The table lists the effective electron mass and volume per atom of 19 crystals that contain oxygen, which we calculate with r2SCAN in VASP.

```
crystal,structure,electron mass (mₑ),volume per atom (Å³)
Ca2LuRuO6,C2/m,0.9,12.681
SiGeSn2O8,Pmmm,0.3,10.436
Mg2Zn3O5,Cm,0.3,11.829
MgVO3,Cmcm,2.3,13.860
SrCaZr2O6,P4/mmm,0.5,14.114
Cd2Sn3O8,C2/m,0.2,13.679
YScAl2O6,P-3m1,0.4,11.053
BAsO4,I-4,0.6,11.492
Nb2MoO8,Cmm2,1.5,14.002
KYO2,R-3m,0.7,16.040
TiSnO4,P312,1.6,24.581
Lu3Y3Ta2O14,C2,1.2,13.075
AlIn3O4,Amm2,0.2,16.793
CaTeO4,I4_1/a,0.5,13.202
BaCaZrHfO6,F-43m,0.5,14.197
Zr7P4O8,P-1,1.1,16.153
LaIn4Bi3O12,Pm,1.0,13.882
HfSnO4,Pnc2,0.4,12.024
Sr2HfPbO6,Pmm2,0.3,14.521
```

The volume per atom barely separates MgVO3 (13.860 Å³) from Cd2Sn3O8 (13.679 Å³), while the effective electron mass does: 2.3 mₑ against 0.2 mₑ. We find no clear connection between the volume per atom and the effective electron mass here.